Table of maximum atomic spin moment and maximum gap near the Fermi level for 6 point defects in crystals that contain oxygen. The calculations were done in GPAW with LDA. The structures used here were relaxed with PBEsol first.

<table>
<tr><th>crystal</th><th>crystal structure</th><th>defect</th><th>max. spin moment of an atom (μB)</th><th>max. gap near the Fermi level (eV)</th></tr>
<tr><td>YNbGe2O8</td><td>I-4</td><td>In-doped, cell of 24 atoms</td><td>0.1</td><td>2.87</td></tr>
<tr><td>NaNO3</td><td>R-3c</td><td>25% Si</td><td>0.2</td><td>2.48</td></tr>
<tr><td>BaTiO3</td><td>Amm2</td><td>25% Cd</td><td>0.0</td><td>2.47</td></tr>
<tr><td>GeO2</td><td>P3_221</td><td>16.7% Bi</td><td>0.2</td><td>2.25</td></tr>
<tr><td>Si2N2O</td><td>Cmc2_1</td><td>N vacancy, cell of 29 atoms</td><td>0.2</td><td>1.90</td></tr>
<tr><td>MgZnO2</td><td>P4/mmm</td><td>Cu-doped, −1.5% biaxial strain in the (001) plane, cell of 32 atoms</td><td>0.5</td><td>0.63</td></tr>
</table>

Cu-doped MgZnO2 comes out with the largest maximum atomic spin moment, 0.5 μB. The smallest maximum atomic spin moment belongs to BaTiO3 with 25% Cd, at 0.0 μB. Maximum atomic spin moment and maximum gap near the Fermi level tend to move in opposite directions here: where the maximum atomic spin moment is larger, the maximum gap near the Fermi level is mostly smaller. Compare In-doped YNbGe2O8 with BaTiO3 with 25% Cd: maximum atomic spin moment is 0.1 μB and 0.0 μB, maximum gap near the Fermi level is 2.87 eV and 2.47 eV. So In-doped YNbGe2O8 has the larger maximum atomic spin moment but the larger maximum gap near the Fermi level.